# Computed bulk modulus and mean nearest-neighbour distance for a set of crystals that contain vanadium

Using MACE-MPA-0 calculations run in MACE 0.3.16, the bulk modulus and mean nearest-neighbour distance were determined for 8 crystals that contain vanadium. The results are shown below.

```
crystal          bulk modulus (GPa)  mean nearest-neighbour distance (Å)
VCrB7C (Pm)                  295.06                               1.7996
HfTiVN3 (I4mm)               254.25                               2.0660
ScNb2VB4 (Amm2)              247.59                               2.0976
V6FeGe (Pm-3)                158.67                               2.3194
TiVSn2S8 (C2/m)               42.87                               2.4444
ScVSi2 (Pmma)                108.95                               2.6068
ScVGa2 (Pmmm)                 91.38                               2.7152
NbVMo2 (P4/mmm)              241.82                               2.7403
```

Among all entries, the largest mean nearest-neighbour distance is found for NbVMo2 and the smallest mean nearest-neighbour distance for VCrB7C, with values of 2.7403 Å and 1.7996 Å respectively. In these crystals, a higher bulk modulus generally goes along with a smaller mean nearest-neighbour distance. A counterexample is provided by NbVMo2, whose bulk modulus of 241.82 GPa is higher than the 42.87 GPa of TiVSn2S8, while its mean nearest-neighbour distance of 2.7403 Å is larger than that of TiVSn2S8, which is 2.4444 Å.